Logged here are 9 hydrogen interstitials with their maximum atomic spin moment and gap between filled and empty levels, computed at the PBEsol level using VASP 6.6.1.

```
crystal    crystal structure                                                                       defect  max. spin moment of an atom (μB)  gap between filled and empty levels (eV)
NaCoO2                  R-3m                                             H interstitial, cell of 29 atoms                             0.817                                     0.554
NaRhO2                  R-3m                                             H interstitial, cell of 29 atoms                             0.559                                     0.498
AlF3               ReO3 type                                             H interstitial, cell of 33 atoms                             0.378                                     4.072
TaVO5                   Pnma                                             H interstitial, cell of 29 atoms                             0.360                                     1.646
BN                    Cmc2_1  H interstitial, +1.6% biaxial strain in the (11-20) plane, cell of 33 atoms                             0.330                                     0.836
Ti2SnO6                   C2                                             H interstitial, cell of 37 atoms                             0.315                                     0.471
Si5GeN8                   Pm                                             H interstitial, cell of 29 atoms                             0.244                                     0.040
ZnS                    I-4m2      H interstitial, −1% biaxial strain in the (001) plane, cell of 33 atoms                             0.208                                     0.025
AlInCu2O4               C2/m    H interstitial, −0.5% biaxial strain in the (001) plane, cell of 33 atoms                             0.195                                     0.000
```

For maximum atomic spin moment, the extremes are the H interstitial in NaCoO2 at 0.817 μB and the H interstitial in AlInCu2O4 at 0.195 μB, the former being the largest and the latter the smallest in the set. On the whole, crystals with a larger maximum atomic spin moment also have a larger gap between filled and empty levels. The tendency is not without exceptions. It does not hold for the H interstitial in NaCoO2 against the H interstitial in AlF3: maximum atomic spin moment 0.817 μB against 0.378 μB, but gap between filled and empty levels 0.554 eV against 4.072 eV, so the gap between filled and empty levels of the H interstitial in NaCoO2 is smaller.